The table below lists the formation energy, bulk modulus, mean nearest-neighbour distance and Debye temperature of 18 crystals that contain vanadium, all calculated with PET-MAD-S 1.6 in UPET 0.3.1.

```
crystal         structure  formation energy (eV/atom)  bulk modulus (GPa)  mean nearest-neighbour distance (Å)  elastic Debye temperature (K)
VWSi2C4              P3m1                        0.09                 228                               1.9120                          598.7
ZrV2          cubic Laves                        0.05                 107                               2.7585                          283.9
TaVSi                P3m1                        0.05                 166                               2.5282                          260.5
TaV2          cubic Laves                       −0.12                 171                               2.6546                          369.7
TiVGe2               R-3m                       −0.24                 109                               2.5101                          421.5
VWC2                P-6m2                       −0.26                 255                               2.0438                          464.2
VMoC                I-4m2                       −0.28                 209                               1.9887                          529.9
HfTi2VSi4Ge4         C222                       −0.38                 129                               2.5606                          504.1
V4N                 Pm-3m                       −0.50                 209                               2.1171                          184.9
ScZr5VTe2            Amm2                       −0.52                  98                               2.8458                          308.5
TiVC                  R3m                       −0.66                 165                               2.0432                          457.4
TiTa2VC2               Pm                       −0.70                 210                               2.1068                          460.9
V2SeS                Imm2                       −0.73                 147                               2.4246                          490.1
Ti3VWSi3           P6_322                       −0.73                 164                               2.5330                          541.3
Nb2V2CN3             P3m1                       −0.97                 287                               2.1248                          822.2
V6CN5                P2/m                       −1.10                 276                               2.0206                          724.2
Nb3V2CN4             Amm2                       −1.14                 266                               2.1609                          801.8
V4N5                 I4/m                       −1.16                 270                               1.9471                          851.1
```

Looking at the bulk modulus, the two ends are Nb2V2CN3 (287 GPa) and ScZr5VTe2 (98 GPa). In general, the mean nearest-neighbour distance goes down as the bulk modulus goes up, although not in every case. This does not hold for Nb2V2CN3 and VMoC, though: the bulk modulus of Nb2V2CN3 is higher (287 GPa compared with 209 GPa), yet its mean nearest-neighbour distance is larger than that of VMoC (2.1248 Å compared with 1.9887 Å). The 5 crystals that contain nitrogen have a mean bulk modulus of 262 GPa, compared with 166 GPa for the others.